Here we have 6 crystals of space group P4/m that contain nickel. Their lattice parameter a, formation energy and density were computed with r2SCAN, using the unnamed plane-wave code. The mean atomic mass simply comes from the formula and is not an output of the calculations.

\begin{tabular}{lrrrr}
\hline
crystal & a (Å) & formation energy (eV/atom) & mean atomic mass (u) & density (g/cm³) \\
\hline
VCrNi8 & 5.55 & -0.0250 & 57.2 & 8.94 \\
Li4GaNi5 & 6.14 & 0.0357 & 39.1 & 5.95 \\
Zn4GaNi5 & 6.51 & -0.2751 & 62.5 & 8.91 \\
Mg4GaNi5 & 6.77 & -0.1779 & 46.0 & 5.74 \\
GaCd4Ni5 & 7.01 & -0.0373 & 81.3 & 9.54 \\
GaNi5Hg4 & 7.04 & 0.1003 & 116.6 & 13.34 \\
\hline
\end{tabular}

The lattice parameter a and the mean atomic mass tend to go up together: where the lattice parameter a is larger, the mean atomic mass is mostly higher as well. Look at Li4GaNi5 and VCrNi8 to see that the rule is not strict: Li4GaNi5 has a larger lattice parameter a (6.14 Å against 5.55 Å), but a lower mean atomic mass (39.1 u against 57.2 u).

The lattice parameter a hardly separates GaCd4Ni5 (7.01 Å) from GaNi5Hg4 (7.04 Å), while the mean atomic mass does: 81.3 u for GaCd4Ni5, 116.6 u for GaNi5Hg4. The largest lattice parameter a in the table belongs to GaNi5Hg4 (7.04 Å), the smallest to VCrNi8 (5.55 Å).